# Density of states near the Fermi level and volume per atom of crystals that contain copper

Calculations with PBE+U in VASP 6.6.1 gave the density of states near the Fermi level and volume per atom listed here for 7 crystals that contain copper. No calculation is needed for the mean atomic mass, which follows from the formula.

```
crystal  structure  DOS within 0.2 eV of the Fermi level (states/eV per atom)  mean atomic mass (u)  volume per atom (Å³)
GaCuO2        P3m1                                                       0.23                    41                  12.4
CuS       P4_2/mmc                                                       0.37                    48                  18.3
CaCuTeO       Pmmm                                                       0.47                    62                  23.0
CuSe      P4_2/mmc                                                       0.36                    71                  21.8
YInCu2     Heusler                                                       0.36                    83                  18.4
ErYCu2     Heusler                                                       0.58                    96                  20.8
LuYCu2     Heusler                                                       0.54                    98                  20.4
```

Across the table, the density of states near the Fermi level tends to be higher in crystals whose mean atomic mass is higher. YInCu2 departs from this pattern relative to CaCuTeO. Its mean atomic mass is higher, 83 u against 62 u, while its density of states near the Fermi level is lower, 0.36 states/eV per atom against 0.47 states/eV per atom. Of all entries, ErYCu2 has the highest density of states near the Fermi level (0.58 states/eV per atom) and GaCuO2 the lowest (0.23 states/eV per atom). The 3 crystals that contain yttrium have a mean density of states near the Fermi level of 0.49 states/eV per atom, the others one of 0.36 states/eV per atom.